### Crystals that contain antimony: longitudinal speed of sound and Debye temperature

This entry holds the longitudinal speed of sound and Debye temperature of 11 crystals that contain antimony, as calculated with LDA in CP2K.

| crystal | longitudinal speed of sound (km/s) | elastic Debye temperature (K) |
|---|---|---|
| InBSbN (P3m1) | 5.14 | 364.49 |
| Al2Ga2SbAs3 (Cmm2) | 5.09 | 337.36 |
| Al2SbAs (P-4m2) | 5.24 | 337.05 |
| Al3GaSb2As2 (Cmm2) | 5.04 | 325.38 |
| Al2In2SbP3 (Pm) | 5.14 | 322.83 |
| Al3GaSb2As2 (Pm) | 5.00 | 321.02 |
| AlGa2SbAs2 (P3m1) | 4.83 | 316.33 |
| AlSb (zinc blende) | 4.78 | 295.26 |
| AlGa4Sb5 (Imm2) | 4.32 | 272.72 |
| ZnGeSb2 (I-42d) | 4.08 | 253.97 |
| GaIn3Sb4 (P-43m) | 3.70 | 209.39 |

Of all entries, Al2SbAs shows the highest longitudinal speed of sound (5.24 km/s) and GaIn3Sb4 the lowest (3.70 km/s). Crystals with a higher longitudinal speed of sound tend to have a higher Debye temperature as well, though not in every case.

For Al2SbAs and InBSbN the order is different: Al2SbAs has the higher longitudinal speed of sound (5.24 km/s versus 5.14 km/s), while its Debye temperature (337.05 K) is lower than that of InBSbN (364.49 K). The 8 crystals that contain aluminium have a mean longitudinal speed of sound of 4.93 km/s, the others one of 4.31 km/s.

Whether all of these crystals can be made is not something these calculations can tell. Some exist only on paper.